# Calculated Young's modulus and elastic constant C11 of crystals of space group P4/mmm

Each row of the table is one of 15 crystals of space group P4/mmm. The columns give the Young's modulus and elastic constant C11. These are results of PET-OMat-S calculations in UPET.

```
crystal    Young's modulus (GPa)  C11 (GPa)
Fe5Cu4Pt                     187        291
Ni9PtRu2                     230        273
Mn6PtOsN2                    196        220
Mg6AuPd                       51         63
InAu2Pd                       72        147
MnNi5Ir6                     333        438
K2TiWO6                      261        371
Ti2CuMo                      102        209
NbGa2Ni9                     232        275
TaNbCN                       349        456
Al5RhWMo                     173        214
ReTcO6                       304        373
ZnFe2Co                      158        163
CoNi6Pd                      227        265
Re3W                         219        483
```

As a rule, a higher Young's modulus goes with a higher elastic constant C11 in this table. The tendency does not hold for K2TiWO6 and Re3W. The Young's modulus of K2TiWO6 is 261 GPa, that of Re3W is 219 GPa. The elastic constant C11 of K2TiWO6 is 371 GPa, that of Re3W is 483 GPa, so it is lower for K2TiWO6. The mean elastic constant C11 is 158 GPa for the 3 crystals that contain palladium. It is 314 GPa for the others.